Density of states near the Fermi level and maximum atomic spin moment of rhenium-doped crystals

The table lists the density of states near the Fermi level and maximum atomic spin moment of 8 rhenium-doped crystals, calculated with PBEsol in the unnamed plane-wave code.

| crystal | crystal structure | defect | DOS within 0.4 eV of the Fermi level (states/eV per atom) | max. spin moment of an atom (μB) |
|---|---|---|---|---|
| Ni | fcc | Re-doped, cell of 27 atoms | 1.490 | 0.67 |
| Co | fcc | Re-doped, cell of 27 atoms | 1.235 | 1.69 |
| Fe2MoB4 | Immm | Re-doped, cell of 35 atoms | 0.528 | 0.59 |
| Mn3Al10 | P6_3/mmc | Re-doped, cell of 26 atoms | 0.487 | 0.97 |
| MnCo2Ge | Heusler | Re-doped, cell of 32 atoms | 0.467 | 3.07 |
| AuSn | NiAs type | Re-doped, cell of 32 atoms | 0.423 | 1.51 |
| CoPtO2 | R-3m | Re-doped, cell of 28 atoms | 0.371 | 0.74 |
| Ge | diamond | Re-doped, cell of 32 atoms | 0.216 | 0.20 |

The highest density of states near the Fermi level in the table belongs to Re-doped Ni, at 1.490 states/eV per atom, and the lowest density of states near the Fermi level to Re-doped Ge, at 0.216 states/eV per atom. For these crystals, knowing the density of states near the Fermi level says little about the maximum atomic spin moment.